In the following table, 17 films with (110) faces that contain nitrogen are compared by their surface energy and mean nearest-neighbour distance, each value calculated with MACE-MPA-0 in MACE 0.3.16.

```
crystal         crystal structure    film  surface energy (J/m²)  mean nearest-neighbour distance (Å)
ZrCrN2(110)                P4/mmm   8.8 Å                    1.1                               2.1252
Sc2AlGaN4(110)             P4/mmm   4.3 Å                    0.9                               2.0557
Ti2N(110)                I4_1/amd   4.4 Å                    2.5                               1.9634
LaTaN2O(110)                 Fmmm  11.2 Å                    1.0                               2.0847
MgSiN2(110)                 I-42d   8.2 Å                    2.3                               1.7966
LaLuN2(110)                P4/mmm   5.0 Å                    0.4                               2.2396
LuTiN2(110)                P4/mmm   4.5 Å                    1.0                               2.0788
ScN(110)                rock salt  15.8 Å                    2.6                               2.1582
Ge2N2O(110)                Cmc2_1   4.9 Å                    1.2                               1.7732
TiN(110)                rock salt   8.9 Å                    2.6                               2.0571
WMoN(110)                    P2/m   7.4 Å                    1.8                               2.0781
V2CN(110)                  P4/mmm   4.1 Å                    1.3                               1.9849
LaNO4(110)               I4_1/amd   7.5 Å                    0.6                               1.5682
AlN(110)              zinc blende  12.4 Å                    2.2                               1.8748
Sc3In2N5(110)                C2/m   9.1 Å                    1.9                               2.1271
NbN(110)              zinc blende   6.7 Å                    1.0                               1.9931
InN(110)                rock salt   9.8 Å                    1.5                               2.2873
```

At one end of the range lies InN(110), with a mean nearest-neighbour distance of 2.2873 Å. At the other lies LaNO4(110), with 1.5682 Å. Here, surface energy and mean nearest-neighbour distance vary without any clear connection between them.